Table of outward shift of the neighbours and maximum shift of a host atom for point defects in crystals that contain lanthanum

Each of the 15 point defects in crystals that contain lanthanum in the table was calculated with PBE in VASP, and the columns give the outward shift of the neighbours and maximum shift of a host atom that came out.

```
crystal       crystal structure                                                                                defect  mean outward shift of neighbours (Å)  max. shift of a host atom (Å)
La2HfWO8                     Pc                                            La vacancy (site 1 of 2), cell of 23 atoms                                  0.22                           0.46
La2BiO2                  I4/mmm                                                          La vacancy, cell of 24 atoms                                  0.18                           0.45
La2Ir2I                P6_3/mmc                                                    Ir-on-I antisite, cell of 30 atoms                                 -0.35                           0.41
La4Sb3                    I-43d                                                          La vacancy, cell of 27 atoms                                 -0.02                           0.33
LaC2                     I4/mmm                                                           C vacancy, cell of 23 atoms                                 -0.30                           0.30
RbLaRu2O6                P4/mmm                                             O vacancy (site 3 of 3), cell of 29 atoms                                 -0.05                           0.27
LaPd2As2                 I4/mmm                                                   Pd-on-La antisite, cell of 25 atoms                                  0.02                           0.15
Ba2LaTaCu2O8             P4/mmm                                                   La-on-Ba antisite, cell of 28 atoms                                 -0.07                           0.15
LaY2ScO6                     R3                                      Sc-on-Y antisite (site 2 of 2), cell of 40 atoms                                 -0.09                           0.13
LaYO3                        Cm  O vacancy (site 1 of 3), +4.5% biaxial strain in the (10-10) plane, cell of 29 atoms                                  0.08                           0.13
LaRu2Si2                 I4/mmm                                                   Si-on-Ru antisite, cell of 25 atoms                                  0.10                           0.12
LaIn3                Cu3Au type                                                   La-on-In antisite, cell of 32 atoms                                  0.05                           0.11
LaTe3                         –                                                   La vacancy, sheet, cell of 31 atoms                                 -0.02                           0.10
La2FeRuSi2                P-4m2                                                          La vacancy, cell of 23 atoms                                 -0.02                           0.06
LaSb                  rock salt                                                          La vacancy, cell of 31 atoms                                  0.03                           0.03
```

Sorted from the largest maximum shift of a host atom to the smallest maximum shift of a host atom, the list starts with the La vacancy in La2HfWO8 at 0.46 Å and ends with the La vacancy in LaSb at 0.03 Å. We looked for a trend between the maximum shift of a host atom and the outward shift of the neighbours here and found none worth stating.